# Computed data for films that contain iodine: band gap and electron affinity

We calculated the band gap and electron affinity of 8 films that contain iodine with PBE0@PBE in GPAW. The table collects the results. Prior to these calculations, the structures were relaxed with PBEsol.

| crystal | crystal structure | film | band gap (eV) | electron affinity (eV) |
|---|---|---|---|---|
| Cd2PI(11-20) | P3m1 | 4.3 Å | 3.75 | 2.8 |
| CsI3(010) | Pnma | 6.8 Å | 3.52 | 3.3 |
| AgI(110) | rock salt | 12.7 Å | 2.59 | 3.7 |
| Cs3I2Br(100) | Cmmm | 9.4 Å | 4.94 | 0.9 |
| CsI(110) | CsCl type | 15.9 Å | 5.17 | 0.9 |
| Zn2PI(11-20) | P3m1 | 4.0 Å | 4.44 | 2.4 |
| AgAuI2(11-20) | R3m | 4.6 Å | 3.26 | 2.7 |
| InI(010) | Cmcm | 12.5 Å | 2.43 | 2.7 |

- As a tendency, a smaller electron affinity is found together with a larger band gap.
- Compared with InI(010), CsI3(010) has the larger band gap (3.52 eV against 2.43 eV), yet its electron affinity is larger, at 3.3 eV against 2.7 eV.
- The mean band gap is 4.54 eV for the 3 crystals that contain caesium and 3.29 eV for the others.